The table holds degree of spin polarisation near the Fermi level, maximum atomic spin moment and density of states near the Fermi level for 11 crystals that contain oxygen. The values come from WC calculations run in SIESTA. Structures had been relaxed with r2SCAN before these calculations. Mean atomic mass comes from the formula alone, not from the calculations.

```
crystal             degree of spin polarisation (%)  max. spin moment of an atom (μB)  mean atomic mass (u)  DOS within 0.2 eV of the Fermi level (states/eV per atom)
VO2 (rutile)                                   97.0                               1.0                  27.6                                                       0.49
SrTiBi2O6 (P4/mmm)                             74.7                               1.9                  64.9                                                       0.60
La2AlRuO6 (R-3)                                84.6                               0.7                  50.2                                                       0.46
RbV2SbO6 (I-42m)                               81.3                               1.0                  40.5                                                       0.39
SrRuO3 (I4/mcm)                                24.1                               1.2                  47.3                                                       0.48
Ba2RuSnO6 (P4/mmm)                             43.8                               1.3                  59.0                                                       0.34
ZrRuPb2O6 (Fm-3m)                              85.2                               1.3                  70.3                                                       0.30
AlIn2RuO6 (R-3)                                96.5                               0.8                  45.4                                                       0.40
AlRuBi2O6 (R-3)                                86.0                               0.7                  64.2                                                       0.46
CdCuSiGeO6 (R3)                                98.8                               0.6                  37.3                                                       0.30
Sc2AlRuO6 (R-3)                                96.3                               0.7                  31.4                                                       0.57
```

The tendency is clear but not strict: a larger maximum atomic spin moment usually means a lower degree of spin polarisation near the Fermi level. Compare VO2 with La2AlRuO6: maximum atomic spin moment 1.0 μB against 0.7 μB, degree of spin polarisation near the Fermi level 97.0 % against 84.6 %. The maximum atomic spin moment of VO2 is larger, yet its degree of spin polarisation near the Fermi level is higher. SrTiBi2O6 and SrRuO3 also break the trend. SrTiBi2O6 has the larger maximum atomic spin moment, 1.9 μB against 1.2 μB, yet its degree of spin polarisation near the Fermi level is higher than that of SrRuO3, 74.7 % against 24.1 %. Averaged over the 4 crystals that contain aluminium, the maximum atomic spin moment is 0.7 μB. For the remaining crystals it is 1.2 μB. The largest maximum atomic spin moment in the table belongs to SrTiBi2O6 (1.9 μB), the smallest to CdCuSiGeO6 (0.6 μB).